For 9 crystals that contain boron, the net spin moments per atom were obtained from LAK calculations in VASP 6.6.1 and are collected in the following table. The structures used here were obtained from a preceding relaxation with PBE. The mean atomic mass in the table is not a result of the calculations but follows directly from the chemical formula.

```
crystal             mean atomic mass (u)  net moment per atom (μB)
MnBC (P-6m2)                       25.92                      1.29
MnMoB2 (I4_1md)                    43.13                      0.67
TmAg2B2C (I4/mmm)                  69.72                      0.25
SrCu2B2O6 (I4/mcm)                 30.21                      0.18
FeBC (P6_3mc)                      26.22                      1.00
Fe5SiB2 (I4/mcm)                   41.12                      1.48
CeB2C2 (P4/mbm)                    37.15                      0.21
CoBC (P-6m2)                       27.25                      0.65
FeCoB (Pbcm)                       41.86                      1.30
```

Of all entries, Fe5SiB2 shows the largest net spin moment per atom (1.48 μB) and SrCu2B2O6 the smallest (0.18 μB). No clear relation between the net spin moment per atom and the mean atomic mass is apparent in this table. The 3 crystals that contain iron have a mean net spin moment per atom of 1.26 μB, compared with 0.54 μB for the others.